Calculated mean nearest-neighbour distance and density of states near the Fermi level for crystals of two elements

Below are 9 crystals of two elements. Their mean nearest-neighbour distance and density of states near the Fermi level come from calculations with PBEsol, run in the unnamed code. Keep in mind that the mean atomic mass is fixed by the formula. It is not an outcome of the calculations.

| crystal | mean nearest-neighbour distance (Å) | mean atomic mass (u) | DOS within 0.2 eV of the Fermi level (states/eV per atom) |
|---|---|---|---|
| LiSc (P4/mmm) | 3.0717 | 25.95 | 1.30 |
| Ga2O3 (P-4m2) | 2.0199 | 37.49 | 0.15 |
| V5S4 (I4/m) | 2.3199 | 42.55 | 0.60 |
| LaC2 (I4/mmm) | 1.7351 | 54.31 | 0.34 |
| Nb3Ag (Cmmm) | 2.7577 | 96.65 | 0.73 |
| NbRu (Cmmm) | 2.6918 | 96.99 | 1.04 |
| Zr3Sn (Pm-3n) | 2.8657 | 98.10 | 1.38 |
| GaIn3 (Cmmm) | 3.0467 | 103.55 | 0.44 |
| RhIr3 (C2/m) | 2.6882 | 169.89 | 0.96 |

Sorting the rows by density of states near the Fermi level reveals a pattern. Crystals whose density of states near the Fermi level is higher tend to have a mean nearest-neighbour distance that is larger, though not in every case. NbRu and GaIn3 go against this tendency. NbRu has the higher density of states near the Fermi level of the two (1.04 states/eV per atom and 0.44 states/eV per atom), but its mean nearest-neighbour distance of 2.6918 Å is smaller than that of GaIn3, which is 3.0467 Å. The density of states near the Fermi level is highest for Zr3Sn (1.38 states/eV per atom) and lowest for Ga2O3 (0.15 states/eV per atom).